This table gathers calculated values of the shear modulus, density and mean nearest-neighbour distance for 11 crystals that contain niobium. All of them come from PET-OMat-S calculations run in UPET 0.3.1.

```
crystal             shear modulus (GPa)  density (g/cm³)  mean nearest-neighbour distance (Å)
NbCr2AlS6 (R3)                       48             3.85                                 2.39
NbCo4Ni3Si4 (Pm)                     60             7.33                                 2.34
Ta3Nb3Sb2 (R-3)                      68            11.77                                 2.74
ZrNb2Ga9 (C2/m)                      76             7.55                                 2.71
NbAl6W (Cmmm)                        89             5.85                                 2.70
TaNbAsP (Pmm2)                      100             9.34                                 2.56
TaNbWSi6 (P2)                       134             8.05                                 2.57
NbW2Si6 (C2/m)                      150             8.26                                 2.64
Ta5NbC2N4 (Imm2)                    170            12.68                                 2.11
Ta2NbV2C5 (Immm)                    179             9.73                                 2.16
Ta2NbN3 (P6_3/mmc)                  180            12.52                                 2.23
```

Across the table, crystals with a higher density mostly have a higher shear modulus as well, although the link is not strict. The tendency does not hold for Ta3Nb3Sb2 and TaNbWSi6. Here the crystal with the higher density is Ta3Nb3Sb2 (11.77 g/cm³ against 8.05 g/cm³), but the shear modulus of Ta3Nb3Sb2 (68 GPa) is lower than that of TaNbWSi6 (134 GPa). Averaged over the 6 crystals that contain tantalum, the shear modulus is 138 GPa. For the rest of the table the mean is 85 GPa. Looking at the shear modulus column, Ta2NbN3 stands at the top with 180 GPa, whereas NbCr2AlS6, at 48 GPa, has the lowest shear modulus of the table.